**Poisson's ratio, Debye temperature and shear modulus for a set of crystals that contain iodine**

Each row holds one of 9 crystals that contain iodine, together with its Poisson's ratio, Debye temperature and shear modulus. The values come from SevenNet-0+D3(BJ) calculations run in SevenNet.

| crystal | Poisson's ratio | elastic Debye temperature (K) | shear modulus (GPa) |
|---|---|---|---|
| Sr2I2O (Cmmm) | 0.302 | 188 | 15.15 |
| Bi4S4I3Cl (Pm) | 0.320 | 128 | 9.15 |
| CsRbPtI6 (F-43m) | 0.361 | 84 | 4.01 |
| CsPbI3 (cubic perovskite) | 0.357 | 97 | 5.39 |
| CsSnI2Br (Imma) | 0.309 | 127 | 8.01 |
| CsSnI3 (cubic perovskite) | 0.296 | 119 | 7.41 |
| Li6PIO5 (F-43m) | 0.284 | 466 | 31.32 |
| NaMgHI2 (P2/m) | 0.314 | 202 | 12.69 |
| CsSrI3 (cubic perovskite) | 0.347 | 100 | 4.77 |

A higher Debye temperature usually goes with a higher shear modulus in this table, with some exceptions. Not every pair follows this. NaMgHI2 has a higher Debye temperature than Sr2I2O, 202 K against 188 K, yet its shear modulus is lower: 12.69 GPa against 15.15 GPa. The 5 crystals that contain caesium have a mean shear modulus of 5.92 GPa. For the others, the mean is 17.08 GPa. The highest shear modulus in the table belongs to Li6PIO5, at 31.32 GPa, and the lowest to CsRbPtI6, at 4.01 GPa.